Using MACE and MACE-MPA-0, I worked out the Young's modulus, minimum optical phonon frequency and elastic constant C44 of 21 crystals of space group P-6m2. The results are gathered in the table.

| crystal | Young's modulus (GPa) | min. optical phonon at Γ (cm⁻¹) | C44 (GPa) |
|---|---|---|---|
| GaFe2Si | 191 | 81.68 | 69.5 |
| Ti4AlInC2 | 208 | 74.58 | 78.8 |
| Cu2SnBi | 57 | 72.35 | 28.0 |
| ScTaNO | 370 | 79.67 | 129.4 |
| Fe3W3Sn2 | 103 | 25.78 | 28.5 |
| Al2Ga2Fe7 | 132 | -87.81 | 32.3 |
| W2Mo3N5 | 530 | 85.17 | 185.6 |
| Nb2SeS | 221 | 122.38 | 120.1 |
| TaAlCo6 | 176 | 76.30 | 58.6 |
| LuGaGe | 84 | -72.39 | 51.2 |
| Al3Ni2Cu3 | 141 | 29.79 | 42.6 |
| HfW4C5 | 495 | 69.12 | 143.5 |
| CaMg4Ta | 31 | 32.69 | 3.7 |
| Ni2GeP | 117 | 121.81 | 74.4 |
| Y2MnCoO6 | 136 | 59.94 | 89.0 |
| TaVN2 | 277 | 144.20 | 57.0 |
| VMnC2 | 260 | 196.57 | 76.3 |
| TaV3C4 | 153 | 111.41 | 97.2 |
| AlNi3Bi | 104 | 53.82 | 29.4 |
| Ga2AgAuO4 | 138 | 50.18 | 29.3 |
| ZnCo3NiCu3 | 160 | 84.54 | 45.4 |

Crystals with a higher elastic constant C44 mostly turn out to have a higher Young's modulus as well. The rule does not hold for TaV3C4 compared with TaVN2. Its elastic constant C44 is higher (97.2 GPa versus 57.0 GPa), but its Young's modulus is lower (153 GPa versus 277 GPa). Averaging the elastic constant C44 gives 124.0 GPa for the 3 crystals that contain nitrogen and 61.0 GPa for all the others. Of all the crystals in the table, W2Mo3N5 has the highest elastic constant C44, 185.6 GPa. The lowest elastic constant C44, 3.7 GPa, belongs to CaMg4Ta.

Any minus sign in the phonon column should be read as an imaginary frequency, and I take it as a sign that the structure is unstable in this form.